Maximum shift of a host atom and defect formation energy in a set of lithium interstitials

We calculated the maximum shift of a host atom and defect formation energy of 17 lithium interstitials with MACE-MPA-0+D3(BJ), using MACE, and the results are collected in the table.

| crystal | crystal structure | defect | max. shift of a host atom (Å) | defect formation energy (eV) |
|---|---|---|---|---|
| SiC | R3m | Li interstitial, +2% biaxial strain in the (111) plane, cell of 55 atoms | 0.1 | 0.92 |
| Zr2HfTiO8 | Pm | Li interstitial, cell of 25 atoms | 0.2 | −0.14 |
| Al2GaInP4 | P-42m | Li interstitial, cell of 33 atoms | 0.1 | −0.22 |
| Al2AsP | P-4m2 | Li interstitial, cell of 65 atoms | 0.1 | −0.43 |
| ZrTiPb2O6 | P4mm | Li interstitial, cell of 31 atoms | 0.5 | −0.50 |
| ZnSe | zinc blende | Li interstitial, cell of 33 atoms | 0.1 | −0.64 |
| ZnO | P4_2/mnm | Li interstitial, +3% biaxial strain in the (001) plane, cell of 33 atoms | 0.3 | −0.87 |
| Ga5BAs6 | P3m1 | Li interstitial, cell of 49 atoms | 0.8 | −0.90 |
| HfNCl | R-3m | Li interstitial, +1.6% biaxial strain in the (0001) plane, cell of 25 atoms | 0.1 | −0.99 |
| Li3AsO4 | Pmn2_1 | Li interstitial, cell of 33 atoms | 0.3 | −1.04 |
| LaYCl6 | P-6 | Li interstitial, cell of 25 atoms | 0.2 | −1.55 |
| Sc2BiClO4 | P4/mmm | Li interstitial, cell of 33 atoms | 0.3 | −1.58 |
| WS2 | P6_3/mmc | Li interstitial, cell of 25 atoms | 1.0 | −1.77 |
| Li2NbSbO6 | R3 | Li interstitial, cell of 41 atoms | 0.5 | −1.84 |
| SnSiO4 | P2 | Li interstitial, cell of 37 atoms | 0.3 | −3.28 |
| MgI2O6 | P3 | Li interstitial, cell of 28 atoms | 2.0 | −3.35 |
| ZnI2O6 | P3 | Li interstitial, cell of 28 atoms | 2.1 | −3.36 |

The defect formation energy spans from −3.36 eV for the Li interstitial in ZnI2O6 up to 0.92 eV for the Li interstitial in SiC. There is an inverse tendency here: a higher defect formation energy usually comes with a smaller maximum shift of a host atom. The Li interstitial in ZrTiPb2O6 does not fit this tendency: its defect formation energy is higher than that of the Li interstitial in LaYCl6 (−0.50 eV against −1.55 eV), yet its maximum shift of a host atom is larger (0.5 Å against 0.2 Å).